The table below lists the work function and density of states near the Fermi level of 9 films with (100) faces, all of which I calculated with r2SCAN in VASP. The crystal structures used here had already been relaxed with PBE.

```
crystal        crystal structure                    film  work function (eV)  DOS within 0.2 eV of the Fermi level (states/eV per atom)
TiNi(100)                      –  8 Å, Ti at the surface                 3.1                                                       0.84
Sc2Ni2Sn(100)             P4/mbm                  10.7 Å                 3.2                                                       0.52
TiCu(100)                 P4/nmm                   6.2 Å                 3.6                                                       0.99
BaPd2As2(100)             I4/mmm                   6.8 Å                 3.8                                                       0.53
Ta3B2(100)                P4/mbm                   9.3 Å                 4.2                                                       0.48
YNi2Si2(100)              I4/mmm                   7.9 Å                 4.3                                                       0.63
Si5Ge3C2(100)              I-4m2                   7.1 Å                 4.7                                                       0.20
PdSe2(100)                  Pa-3                  12.4 Å                 5.1                                                       0.42
Ir2B3(100)                  C2/m                  10.5 Å                 5.4                                                       0.24
```

Of all the crystals in the table, TiCu(100) has the highest density of states near the Fermi level (0.99 states/eV per atom) and Si5Ge3C2(100) the lowest (0.20 states/eV per atom). The work function and the density of states near the Fermi level mostly move in opposite directions: when the work function is larger, the density of states near the Fermi level is usually lower. I noticed at least one case that does not fit. With 4.3 eV, the work function of YNi2Si2(100) is larger than the 3.2 eV of Sc2Ni2Sn(100), but the density of states near the Fermi level of YNi2Si2(100) is higher, at 0.63 states/eV per atom against 0.52 states/eV per atom.